For 14 silicon interstitials, the maximum shift of a host atom and defect formation energy were calculated at the MACE-MPA-0 level using MACE 0.3.16. The results are collected in the following table.

```
crystal    crystal structure                                                                      defect  max. shift of a host atom (Å)  defect formation energy (eV)
Si11Ge                    Cm                                           Si interstitial, cell of 37 atoms                           0.05                           2.5
Si15Ge                  P3m1                                           Si interstitial, cell of 49 atoms                           0.07                           2.6
Si                   diamond                                           Si interstitial, cell of 55 atoms                           0.07                           2.9
Si5Ge2Sn                 R3m                                           Si interstitial, cell of 33 atoms                           0.07                           2.5
SiGe                    R-3m                                           Si interstitial, cell of 65 atoms                           0.07                           2.9
SiC                   Cmc2_1  Si interstitial, +2% biaxial strain in the (11-20) plane, cell of 33 atoms                           0.17                           7.0
Si2N2O                Cmc2_1                                           Si interstitial, cell of 41 atoms                           0.35                           4.3
NiSi2               fluorite                                           Si interstitial, cell of 25 atoms                           0.43                           4.4
LaSi2               I4_1/amd                                           Si interstitial, cell of 31 atoms                           0.48                           4.3
HfSi3O8                   C2                                           Si interstitial, cell of 25 atoms                           1.01                           2.8
SiGe3                   C2/m                                           Si interstitial, cell of 33 atoms                           1.64                           3.1
CoSi2               fluorite                                           Si interstitial, cell of 49 atoms                           1.99                           3.5
Co4NiSi10               C2/m                                           Si interstitial, cell of 46 atoms                           2.25                           3.2
Si2Ge3Sn3               P3m1                                           Si interstitial, cell of 33 atoms                           2.44                           1.8
```

The defect formation energy is highest for the Si interstitial in SiC and lowest for the Si interstitial in Si2Ge3Sn3, at 7.0 eV and 1.8 eV respectively. Plotting the defect formation energy against the maximum shift of a host atom for these entries gives no recognizable trend. The mean defect formation energy is 2.6 eV over the 6 crystals that contain germanium and 4.0 eV over the rest. The defects are neutral, and their energies refer to atoms exchanged with the pure elements.